## Crystals of space group I4/mmm: net spin moment per atom, formation energy and volume per atom

I ran PBE calculations in VASP for 11 crystals of space group I4/mmm, and the table collects the resulting net spin moment per atom, formation energy and volume per atom.

| crystal | net moment per atom (μB) | formation energy (eV/atom) | volume per atom (Å³) |
|---|---|---|---|
| EuNi2As2 | 1.361 | −0.749 | 17.1 |
| Ca2Mn6P5 | 0.821 | −0.685 | 14.9 |
| Sc2Co3As4 | 0.000 | −0.667 | 15.5 |
| BaFe2As2 | 0.000 | −0.563 | 20.2 |
| LaAl8Fe4 | 0.446 | −0.388 | 15.2 |
| TiAl2Co2 | 0.512 | −0.328 | 13.4 |
| LuCr4Si8 | 0.000 | −0.245 | 13.2 |
| Fe2Pt3 | 1.368 | −0.226 | 14.3 |
| CaZn8Cr4 | 0.000 | 0.115 | 16.0 |
| Co3Cu | 1.269 | 0.122 | 11.2 |
| MnZn4Be8 | 0.194 | 0.129 | 10.6 |

The formation energy is highest for MnZn4Be8, with 0.129 eV/atom, and lowest for EuNi2As2, with −0.749 eV/atom. If you compare volumes per atom and formation energies, the crystals with the larger volumes per atom mostly have the lower formation energies. CaZn8Cr4 goes against this. Its volume per atom is larger than that of Ca2Mn6P5 (16.0 Å³ against 14.9 Å³), yet its formation energy is higher (0.115 eV/atom against −0.685 eV/atom). Averaged over the 3 entries that contain arsenic, the formation energy is −0.660 eV/atom, compared with −0.188 eV/atom for the remaining ones.